For 11 crystals that contain tin, the formation energy, density of states near the Fermi level and net spin moment per atom were calculated with PBEsol in VASP 6.6.1 and are given in the table.

```
crystal     structure  formation energy (eV/atom)  DOS within 0.2 eV of the Fermi level (states/eV per atom)  net moment per atom (μB)
Pr2SnPb2       P4/mbm                       -0.44                                                        3.6                     0.968
Co5CuSn2         Pmm2                        0.05                                                        1.5                     0.612
Ni2ReSn       Heusler                        0.26                                                        1.1                     0.307
VFe2Sn        Heusler                       -0.08                                                        1.1                     0.221
Mn6AlSnC2      P4/mmm                       -0.19                                                        0.8                     0.688
Mn3Sn          I4/mmm                        0.06                                                        0.6                     0.244
Co3GeSnS2        R-3m                       -0.41                                                        0.6                     0.073
CuSnO3            R32                       -1.16                                                        0.5                     0.200
MnCu2Sn          Cmcm                        0.06                                                        0.5                     0.816
SrFe2SnO6       Fm-3m                       -1.65                                                        0.4                     0.622
MnCu2SnSe4      I-42m                       -0.27                                                        0.2                     0.589
```

Of all entries, Pr2SnPb2 has the largest net spin moment per atom, at 0.968 μB, and Co3GeSnS2 the smallest, at 0.073 μB. In this table, net spin moment per atom and density of states near the Fermi level show no clear relation.